### Table of distance to the site's neighbours and substitution energy for point defects in crystals that contain sulfur

Using MACE with MACE-MPA-0+D3(BJ), we calculated the distance to the site's neighbours and substitution energy for 9 point defects in crystals that contain sulfur. The table shows what came out.

```
crystal     crystal structure                            defect  mean distance to neighbours (Å)  substitution energy (eV)
SiS2                     Ibam         O-doped, cell of 36 atoms                             1.69                    −2.394
SiSnS4                  P-4m2        As-doped, cell of 24 atoms                             2.37                     1.550
Mg2Zn3HgS6               P3m1        Li-doped, cell of 36 atoms                             2.39                    −0.196
MoS2                        –  W-doped, sheet, cell of 36 atoms                             2.41                     0.016
WMoSe2S2                P-3m1        Nb-doped, cell of 36 atoms                             2.51                    −0.784
Cd3TeSeS                   Cm        As-doped, cell of 24 atoms                             2.57                     0.867
Ga3InSe2S2               P3m1        Pb-doped, cell of 32 atoms                             2.63                     1.130
WMo2S6                     Cm        Bi-doped, cell of 27 atoms                             2.66                     5.886
Mo2TeSeS2                P3m1        Sb-doped, cell of 24 atoms                             2.73                     1.596
```

The substitution energy spans from −2.394 eV for O-doped SiS2 to 5.886 eV for Bi-doped WMo2S6. As a rule of thumb for this table, the substitution energy is higher in crystals whose distance to the site's neighbours is larger. Nb-doped WMoSe2S2 and As-doped SiSnS4 go against this. Although Nb-doped WMoSe2S2 has the larger distance to the site's neighbours of the two, 2.51 Å against 2.37 Å, its substitution energy is lower, −0.784 eV against 1.550 eV.

We treat the defects as neutral and take their energies relative to the pure elements, with which the atoms are exchanged.